Below are the band gap, ionisation energy and electron affinity of 14 films with (11-20) faces. All values were calculated with PBEsol+D3(BJ), using GPAW. Before these calculations, the structures were relaxed with PBE.

\begin{tabular}{lrrrrr}
\hline
crystal & crystal structure & film & band gap (eV) & ionisation energy (eV) & electron affinity (eV) \\
\hline
Zn2SeS(11-20) & P3m1 & 4.0 Å & 2.994 & 6.08 & 3.08 \\
AlP(11-20) & wurtzite & 11.7 Å & 1.784 & 5.77 & 3.99 \\
Cd3TeSeS(11-20) & P3m1 & 8.8 Å & 1.289 & 5.64 & 4.35 \\
GaInP2(11-20) & R3m & 4.1 Å & 1.871 & 5.58 & 3.71 \\
GaAlN2(11-20) & P3m1 & 4.8 Å & 1.546 & 5.52 & 3.97 \\
ZnSiN2(11-20) & R3m & 9.2 Å & 1.123 & 5.47 & 4.35 \\
GaP(11-20) & wurtzite & 9.7 Å & 1.588 & 5.46 & 3.88 \\
Al2SbAs(11-20) & R3m & 4.2 Å & 1.670 & 5.43 & 3.76 \\
InAuTeSe(11-20) & R3m & 9.1 Å & 0.681 & 5.25 & 4.57 \\
HgZnTe2(11-20) & R3m & 6.8 Å & 1.078 & 5.14 & 4.07 \\
In2AsP(11-20) & R3m & 6.4 Å & 0.571 & 5.10 & 4.53 \\
LiCuCl2(11-20) & P3m1 & 7.8 Å & 2.142 & 4.70 & 2.55 \\
Cs2HF(11-20) & R-3m & 6.6 Å & 2.350 & 3.13 & 0.78 \\
Ca2NF(11-20) & R-3m & 7.1 Å & 0.968 & 2.92 & 1.96 \\
\hline
\end{tabular}

The band gap ranges from 0.571 eV for In2AsP(11-20) to 2.994 eV for Zn2SeS(11-20). Crystals with a larger band gap mostly have a smaller electron affinity. An exception: AlP(11-20), with a larger band gap than Ca2NF(11-20) (1.784 eV against 0.968 eV), has an electron affinity of 3.99 eV, which is larger than the 1.96 eV of Ca2NF(11-20). Averaged over the 3 crystals that contain tellurium, the band gap is 1.016 eV. Averaged over the others, it is 1.692 eV.